**Worked example with cobalt-doped crystals and their distance to the site's neighbours, change in volume per atom and substitution energy**

For this exercise we took 11 cobalt-doped crystals and calculated their distance to the site's neighbours, change in volume per atom and substitution energy with PET-OMat-S+D3(BJ), using UPET. The results are in the table.

| crystal | crystal structure | defect | mean distance to neighbours (Å) | change in volume (%) | substitution energy (eV) |
|---|---|---|---|---|---|
| TiPtGe | half-Heusler | Co-doped, cell of 24 atoms | 2.4454 | -2.0 | 0.601 |
| GaInS2 | P6_3mc | Co-doped, cell of 32 atoms | 2.2988 | -1.8 | 1.755 |
| Ga2In2Se3S | P3m1 | Co-doped, cell of 32 atoms | 2.3845 | -1.8 | 1.884 |
| RuAs2 | Pnnm | Co-doped, cell of 24 atoms | 2.4009 | -1.2 | 0.341 |
| AlGaAg2Te4 | I-4 | Co-doped, cell of 32 atoms | 2.5242 | -1.1 | 1.745 |
| Ru4Si3Ge | R3 | Co-doped, cell of 32 atoms | 2.6566 | -0.9 | 0.212 |
| RuSb2 | Pnnm | Co-doped, cell of 24 atoms | 2.5850 | -0.7 | 0.311 |
| ZnGa2S4 | I-4 | Co-doped, cell of 35 atoms | 2.2356 | -0.4 | 2.093 |
| Mn4Al11 | P-1 | Co-doped, cell of 30 atoms | 2.5849 | -0.3 | -0.326 |
| CuInS2 | I-42d | Co-doped, cell of 32 atoms | 2.2582 | 0.1 | 0.615 |
| NiCu2 | fluorite | Co-doped, cell of 24 atoms | 2.3321 | 0.2 | 0.730 |

Of all the crystals, Co-doped ZnGa2S4 had the highest substitution energy (2.093 eV), while Co-doped Mn4Al11 had the lowest (-0.326 eV). Next we compared the substitution energy with the distance to the site's neighbours. Crystals with a higher substitution energy mostly had a smaller distance to the site's neighbours, though not in every case. The trend breaks for Co-doped Ga2In2Se3S and Co-doped CuInS2. Although the substitution energy of Co-doped Ga2In2Se3S is higher (1.884 eV, compared with 0.615 eV for Co-doped CuInS2), the distance to the site's neighbours of Co-doped Ga2In2Se3S is larger (2.3845 Å, compared with 2.2582 Å). It was also useful to average by group. For the 4 crystals that contain gallium, the mean substitution energy came to 1.869 eV, compared with 0.355 eV for the remaining crystals.

We kept every defect neutral, and we calculated the defect energies for atoms exchanged with the pure elements.